**Density, minimum direct gap and volume per atom computed for a set of crystals that contain antimony**

We calculated density, minimum direct gap and volume per atom for 9 crystals that contain antimony. All values come from LDA calculations carried out in GPAW 26.7.0. With LDA, calculated volumes tend to be slightly smaller than measured, which makes the densities slightly too high.

| crystal | structure | density (g/cm³) | minimum direct gap (eV) | volume per atom (Å³) |
|---|---|---|---|---|
| NaSbN2 | R-3m | 5.95 | 2.32 | 12.057 |
| Al4GeSb2Se | I-42m | 4.06 | 0.69 | 25.738 |
| AlIn2Sb3 | Imm2 | 5.46 | 0.30 | 31.498 |
| B2SbAs | R3m | 5.93 | 1.63 | 15.295 |
| Li2CuSb | F-43m | 5.63 | 1.17 | 14.677 |
| Al2InSb2As | Imm2 | 4.84 | 0.60 | 27.839 |
| B2SbAs | P-4m2 | 5.95 | 0.89 | 15.235 |
| Al2SbP | R3m | 3.58 | 0.48 | 23.977 |
| Ga4SbP3 | P6_3mc | 4.71 | 0.55 | 21.754 |

Of all the entries, AlIn2Sb3 reaches the largest volume per atom and NaSbN2 the smallest, with 31.498 Å³ and 12.057 Å³ respectively. As a rule, though not without exceptions, the minimum direct gap is smaller for crystals whose volume per atom is larger. The comparison of Al4GeSb2Se with Ga4SbP3 runs against the tendency: the volume per atom of Al4GeSb2Se is larger (25.738 Å³ against 21.754 Å³), whereas its minimum direct gap is larger (0.69 eV against 0.55 eV). Separating the table into crystals that contain aluminium and those that do not gives mean volumes per atom of 27.263 Å³ for the 4 in the first group and 15.804 Å³ for the rest.